**Reading a table of density and elastic constant C12 for crystals that contain strontium**

Each row of the table is one of 7 crystals that contain strontium, and the columns give the density and elastic constant C12. These values were obtained by calculation with PET-MAD-S 1.6 in UPET 0.3.1.

| crystal | density (g/cm³) | C12 (GPa) |
|---|---|---|
| SrRuN2 (P4/nmm) | 6.20 | 225.98 |
| SrHgF3 (R3c) | 6.04 | 59.04 |
| SrHfCu2Sb4 (P4mm) | 7.94 | 51.99 |
| SrHgTe2 (R-3m) | 6.80 | 51.90 |
| Sr3Sc2S6 (I4/mmm) | 3.21 | 49.10 |
| SrLiN (P4_2/mmc) | 3.33 | 19.23 |
| Na2SrSnS4 (I-42m) | 3.11 | 10.74 |

As a rough rule, crystals with a higher elastic constant C12 also tend to have a higher density. Not every pair follows this rule. SrRuN2 has a higher elastic constant C12 than SrHfCu2Sb4 (225.98 GPa against 51.99 GPa), yet its density is lower: 6.20 g/cm³ against 7.94 g/cm³.